### Computed distance to the site's neighbours, change in volume per atom and density of states near the Fermi level for antimony-doped crystals that contain nitrogen

Using r2SCAN in VASP, distance to the site's neighbours, change in volume per atom and density of states near the Fermi level were calculated for 15 antimony-doped crystals that contain nitrogen, and the table gives the results.

| crystal | crystal structure | defect | mean distance to neighbours (Å) | change in volume (%) | DOS within 0.4 eV of the Fermi level (states/eV per atom) |
|---|---|---|---|---|---|
| W2MoN3 | P-6m2 | Sb-doped, cell of 24 atoms | 2.599 | 8.78 | 0.290 |
| Nb2VCN2 | P-6m2 | Sb-doped, cell of 24 atoms | 2.281 | 3.94 | 0.423 |
| Zr2TaNb5N5 | Pmm2 | Sb-doped, cell of 26 atoms | 2.457 | 2.69 | 0.460 |
| Ti2NbMoN4 | P-3m1 | Sb-doped, cell of 32 atoms | 2.356 | 2.47 | 0.526 |
| TiNb2MoN4 | P-6m2 | Sb-doped, cell of 32 atoms | 2.282 | 2.23 | 0.473 |
| NbCrN | P4/nmm | Sb-doped, cell of 24 atoms | 2.372 | 2.21 | 0.430 |
| WMoN2 | P6_3/mmc | Sb-doped, cell of 32 atoms | 2.305 | 2.18 | 0.391 |
| Zr2TaNbN4 | Pmm2 | Sb-doped, cell of 32 atoms | 2.371 | 2.06 | 0.335 |
| Ta5NbN6 | Pm | Sb-doped, cell of 24 atoms | 2.235 | 1.76 | 0.145 |
| TaNbVN3 | P3m1 | Sb-doped, cell of 24 atoms | 2.345 | 1.59 | 0.083 |
| TiN | rock salt | Sb-doped, cell of 54 atoms | 2.128 | 1.51 | 0.392 |
| ZrN | rock salt | Sb-doped, cell of 32 atoms | 2.317 | 1.35 | 0.304 |
| NbN | WC type | Sb-doped, cell of 36 atoms | 2.383 | 1.21 | 0.081 |
| Ta2NbN3 | P3 | Sb-doped, cell of 36 atoms | 2.201 | 1.10 | 0.120 |
| ScN | rock salt | Sb-doped, cell of 32 atoms | 2.198 | −0.03 | 0.171 |

- The change in volume per atom is largest for Sb-doped W2MoN3 (8.78 %) and smallest for Sb-doped ScN (−0.03 %).
- A tendency is clear: where the density of states near the Fermi level is higher, the change in volume per atom is mostly larger too.
- Against the trend, the change in volume per atom of Sb-doped NbCrN (2.21 %) is smaller than that of Sb-doped W2MoN3 (8.78 %), even though the density of states near the Fermi level of Sb-doped NbCrN is higher, 0.430 states/eV per atom against 0.290 states/eV per atom.
- The 4 crystals that contain molybdenum have a mean change in volume per atom of 3.92 %, the others one of 1.76 %.